**Table of surface energy and mean nearest-neighbour distance, films with (0001) faces that contain titanium**

Calculations with PBE in VASP 6.6.1 gave surface energy and mean nearest-neighbour distance for 7 films with (0001) faces that contain titanium. The results are listed below.

| crystal | crystal structure | film | surface energy (J/m²) | mean nearest-neighbour distance (Å) |
|---|---|---|---|---|
| Ti(0001) | hcp | 20.9 Å | 1.961 | 2.811 |
| Ti2O3(0001) | R-3c | 9.3 Å | 1.540 | 1.947 |
| TiPd3(0001) | P6_3/mmc | 4.5 Å | 1.537 | 2.539 |
| Ti3Sn(0001) | P6_3/mmc | 4.8 Å | 1.493 | 2.761 |
| TiNiO3(0001) | R-3 | 13.8 Å | 1.395 | 1.894 |
| TiCoO3(0001) | R-3 | 4.7 Å | 0.604 | 1.866 |
| TiZnO3(0001) | R-3 | 9.4 Å | 0.485 | 1.901 |

Sorted by surface energy, the crystals show a mostly rising mean nearest-neighbour distance. A crystal with a higher surface energy usually has a larger mean nearest-neighbour distance. Ti2O3(0001) and Ti3Sn(0001) break the trend. The surface energy is higher for Ti2O3(0001) (1.540 J/m²) than for Ti3Sn(0001) (1.493 J/m²). The mean nearest-neighbour distance is smaller for Ti2O3(0001) (1.947 Å) than for Ti3Sn(0001) (2.761 Å). For the 4 crystals that contain oxygen, the surface energy averages 1.006 J/m². For the remaining crystals it averages 1.664 J/m².